## Table of band gap and mean nearest-neighbour distance for sheets that contain indium

We use CP2K to calculate, with LDA, the band gap and mean nearest-neighbour distance of 7 sheets that contain indium. The table collects the results.

\begin{tabular}{lrrr}
\hline
crystal & form & band gap (eV) & mean nearest-neighbour distance (Å) \\
\hline
AlGa2In3Se3S3 & single layer & 2.065 & 2.4623 \\
Ga2InSb3Te9 & single layer & 0.000 & 2.8784 \\
GaInTe2 & single layer & 1.357 & 2.6559 \\
In2TeSeS & single layer & 0.000 & 2.6860 \\
InTe & parallel, Te over In & 0.983 & 2.7836 \\
Ga5InS6 & single layer & 2.441 & 2.3266 \\
In2GeTe4 & single layer & 0.000 & 2.8651 \\
\hline
\end{tabular}

Splitting the table, we find a mean band gap of 1.466 eV among the 4 crystals that contain gallium and 0.328 eV among the remaining ones. Crystals with a larger band gap mostly have a smaller mean nearest-neighbour distance. The tendency fails for InTe against In2TeSeS: the band gap of InTe is larger (0.983 eV versus 0.000 eV), and still its mean nearest-neighbour distance is larger (2.7836 Å versus 2.6860 Å).